Listed below are the minimum direct gaps of 14 crystals that contain iodine, as calculated with PBE in FLEUR. The atomic positions and cell shapes were relaxed with r2SCAN first. Keep in mind that the mean atomic mass comes from the chemical formula, not from the calculations.

\begin{tabular}{lrrr}
\hline
crystal & structure & mean atomic mass (u) & minimum direct gap (eV) \\
\hline
K3IO & Pm-3m & 52.04 & 1.123 \\
CsGeI2Br & P4/mmm & 107.85 & 0.479 \\
LiI & rock salt & 66.92 & 4.303 \\
CuI & zinc blende & 95.22 & 1.176 \\
SnPbI2F2 & P4mm & 102.95 & 1.836 \\
CsI & rock salt & 129.91 & 3.919 \\
CuI & wurtzite & 95.22 & 1.213 \\
CsSnI3 & cubic perovskite & 126.46 & 0.380 \\
CsPbIBr2 & P4/mmm & 125.36 & 1.456 \\
RbI & rock salt & 106.18 & 3.845 \\
CsMnI3 & P6\_3/mmc & 113.71 & 1.850 \\
Ca4IBr7 & Cm & 70.55 & 3.988 \\
TlI & Cmcm & 165.64 & 2.101 \\
InI & Cmcm & 120.86 & 1.307 \\
\hline
\end{tabular}

The largest minimum direct gap in the table belongs to LiI, with 4.303 eV, and the smallest to CsSnI3, with 0.380 eV. Knowing the minimum direct gap of a crystal here does not tell you much about its mean atomic mass. Compare CsI and Ca4IBr7: with a minimum direct gap of 3.919 eV and 3.988 eV, they are very close, yet the mean atomic mass is 129.91 u for one and 70.55 u for the other.